### Calculated band gap and formation energy of crystals that contain lithium

The 9 crystals that contain lithium in the table below were treated with PBE in Quantum ESPRESSO, and their calculated band gap and formation energy are listed. The mean atomic mass given in the table is derived from the composition alone and is not a result of the calculations.

| crystal | mean atomic mass (u) | band gap (eV) | formation energy (eV/atom) |
|---|---|---|---|
| Li3CuF6 (P2_1/c) | 19.8 | 1.085 | −2.3232 |
| Li2ZrNiO4 (C2/m) | 28.5 | 1.178 | −2.1677 |
| Li6TaNbO16 (C2) | 23.8 | 2.374 | −1.3874 |
| Li3PSe4 (I-42m) | 46.0 | 1.871 | −0.7701 |
| Li4IN (R-3m) | 28.1 | 1.752 | −0.6701 |
| Li2Cu2MoS4 (I-42m) | 40.6 | 0.000 | −0.5302 |
| Li4Te6CO (P-62m) | 68.4 | 0.000 | −0.2352 |
| LiInAg2 (Heusler) | 84.4 | 0.000 | −0.2296 |
| LiAg2Pb (Heusler) | 107.5 | 0.000 | −0.1264 |

The formation energy and the mean atomic mass broadly increase together across the table. The comparison of Li6TaNbO16 with Li2ZrNiO4 runs counter to this trend. Although Li6TaNbO16 has the higher formation energy of the two (−1.3874 eV/atom against −2.1677 eV/atom), its mean atomic mass is lower (23.8 u against 28.5 u). Of the crystals considered, LiAg2Pb has the highest formation energy, at −0.1264 eV/atom, whereas Li3CuF6, at −2.3232 eV/atom, has the lowest.

Whether all of these crystals can be prepared is not something the present calculations can decide, and several exist only on paper.